Listed are 9 point defects in crystals that contain platinum with their outward shift of the neighbours and gap between filled and empty levels, all computed at the PBE level in GPAW.

```
crystal     crystal structure                                                                        defect  mean outward shift of neighbours (Å)  gap between filled and empty levels (eV)
Pt4SeS7                     –                              S vacancy (site 3 of 3), sheet, cell of 35 atoms                                 -0.02                                       0.8
K2PtH6                  Fm-3m                                                   K vacancy, cell of 35 atoms                                  0.11                                       0.0
PtSiS                   P2_13                                                  Si vacancy, cell of 23 atoms                                  0.02                                       0.4
TiPtSi           half-Heusler                                           Ti-on-Pt antisite, cell of 24 atoms                                  0.01                                       0.0
K2Pt4Se3S3                 Cm                                    Se vacancy (site 1 of 2), cell of 23 atoms                                 -0.11                                       0.3
K2PtBr4                P4/mmm  Pt-on-Br antisite, +2.4% biaxial strain in the (001) plane, cell of 28 atoms                                 -0.08                                       0.1
PtRuSiGe                 P2_1                                                  Ru vacancy, cell of 31 atoms                                 -0.05                                       0.0
PtSe2                       –                                    Se-on-Pt antisite, sheet, cell of 36 atoms                                  0.14                                       0.9
TiPtGe           half-Heusler                                                  Ge vacancy, cell of 23 atoms                                  0.03                                       0.0
```

The 3 crystals that contain selenium have a mean gap between filled and empty levels of 0.7 eV, the others one of 0.1 eV. Across these crystals, outward shift of the neighbours and gap between filled and empty levels vary without a clear connection.